Defect formation energy and outward shift of the neighbours across point defects in crystals that contain niobium

The following table collects calculated values of the defect formation energy and outward shift of the neighbours for 9 point defects in crystals that contain niobium. Each value was obtained with PET-OMat-S, as implemented in UPET.

| crystal | crystal structure | defect | defect formation energy (eV) | mean outward shift of neighbours (Å) |
|---|---|---|---|---|
| LiNbO3 | R3c | Li-on-Nb antisite, cell of 40 atoms | 11.11 | 0.117 |
| Lu2TaNbO8 | P2 | Nb-on-Lu antisite (site 2 of 2), cell of 24 atoms | 5.36 | -0.031 |
| Ti3NbAl2C2 | P3m1 | C vacancy (next to 6 Ti), cell of 31 atoms | 2.94 | 0.058 |
| Nb4WMo5 | P4/mmm | Mo vacancy (site 1 of 3), cell of 39 atoms | 2.78 | -0.017 |
| Nb3Rh | Pm-3n | Nb vacancy, cell of 31 atoms | 2.50 | -0.024 |
| Ta6NbCu2Ru5 | Pm | Ru vacancy (site 1 of 5), cell of 27 atoms | 2.32 | -0.034 |
| TaNb3PN3 | Pm | P-on-N antisite (site 1 of 3), cell of 32 atoms | 1.23 | 0.113 |
| TaNbO5 | Pm | Nb-on-Ta antisite, cell of 28 atoms | 1.19 | 0.014 |
| TiTaNbC3 | I4mm | C vacancy (next to 1 Nb, 4 Ta and 1 Ti), cell of 29 atoms | 0.47 | 0.085 |

In this table, the defect formation energy and the outward shift of the neighbours show no clear relation. The defect formation energy ranges from 0.47 eV for the C vacancy in TiTaNbC3 to 11.11 eV for the Li-on-Nb antisite in LiNbO3. The 3 crystals that contain oxygen have a mean defect formation energy of 5.89 eV. For the others, the mean is 2.04 eV. Only neutral defects are considered. The energies assume that atoms are exchanged with the pure elements.